**Table: elastic constant C11 and elastic constant C12 of crystals that contain aluminium**

Calculated elastic constant C11 and elastic constant C12 for 13 crystals that contain aluminium are tabulated here. Method: PET-OMAD-S, program: UPET 0.3.1.

| crystal | structure | C11 (GPa) | C12 (GPa) |
|---|---|---|---|
| ZrAl2Ru | F-43m | 159.5 | 141 |
| AlIn2Sb2P | I-4m2 | 89.5 | 23 |
| Ba2NbAlO6 | Fm-3m | 257.2 | 118 |
| AlGa2Bi3 | P-3m1 | 46.6 | 46 |
| AlIn3As4 | P-4m2 | 95.5 | 25 |
| Al2Cu5Rh | R-3m | 261.3 | 123 |
| Al6Cu2Ru | I4/mmm | 158.0 | 79 |
| AlAs | NiAs type | 126.4 | 61 |
| KNaAl2Ge2 | P4mm | 66.9 | 20 |
| AlGaCdS4 | I-4 | 62.9 | 29 |
| Al6BiSb5 | P-4m2 | 92.1 | 19 |
| HfAl3 | I4/mmm | 187.2 | 84 |
| AlIn4P5 | I-4 | 103.4 | 47 |

As a rule, though not without exceptions, a crystal with a higher elastic constant C12 also has a higher elastic constant C11. AlGa2Bi3 and Al6BiSb5 run against this: AlGa2Bi3 has the higher elastic constant C12 (46 GPa against 19 GPa), yet its elastic constant C11 is lower, 46.6 GPa against 92.1 GPa. Averaged over the 3 crystals that contain indium, the elastic constant C12 is 32 GPa, against 72 GPa for the remaining ones.